### The mean nearest-neighbour distance and density of crystals that contain yttrium

For 7 crystals that contain yttrium we tabulate the mean nearest-neighbour distance and density. These are computed results, obtained with PET-MAD-S 1.6 using UPET.

| crystal | mean nearest-neighbour distance (Å) | density (g/cm³) |
|---|---|---|
| YGe3 (Cmcm) | 2.606 | 6.17 |
| Y5Sb3 (P6_3/mcm) | 3.083 | 6.09 |
| YIn4N5 (I4/m) | 2.289 | 7.88 |
| SrYIr4C4 (F222) | 2.161 | 11.48 |
| Y3TlSi (Pm-3m) | 2.905 | 5.37 |
| YScGaInN4 (P2/m) | 2.212 | 6.37 |
| YTaCu2Si4 (P4mm) | 2.520 | 6.74 |

There is a tendency, rather than a strict rule, for a larger mean nearest-neighbour distance to accompany a lower density. Compare Y5Sb3 with Y3TlSi. The mean nearest-neighbour distance is 3.083 Å for Y5Sb3 and 2.905 Å for Y3TlSi, so Y5Sb3 has the larger mean nearest-neighbour distance, but its density is higher: 6.09 g/cm³ against 5.37 g/cm³. For the mean nearest-neighbour distance, the extremes are Y5Sb3 (3.083 Å) and SrYIr4C4 (2.161 Å), the former being the largest and the latter the smallest.